### Calculated net spin moment per atom and formation energy across crystals that contain carbon

The values of net spin moment per atom and formation energy in the table come from PBE+U calculations in VASP on 9 crystals that contain carbon.

```
crystal                net moment per atom (μB)  formation energy (eV/atom)
EuOsC2 (Cmcm)                             1.749                        0.12
EuB2C2 (P4_2/mmc)                         1.383                       -0.18
Gd6Mg17Sn6C (Fm-3m)                       0.000                       -0.23
Sr4V2CO9 (Imm2)                           0.250                       -2.73
Gd3NiPt6C2 (P6_3/mmc)                     1.835                       -0.33
GdIr4C4 (P4_2/n)                          0.781                        0.32
Eu3FeC3 (P6_3/m)                          3.000                        0.19
Gd2Lu2C7 (P2_1/c)                         0.000                       -0.26
Gd2ReC2 (Pnma)                            2.860                       -0.32
```

At 0.32 eV/atom, the formation energy of GdIr4C4 exceeds that of every other crystal here, and at -2.73 eV/atom, the formation energy of Sr4V2CO9 falls below all the rest. In this table, the net spin moment per atom and the formation energy show no clear relation.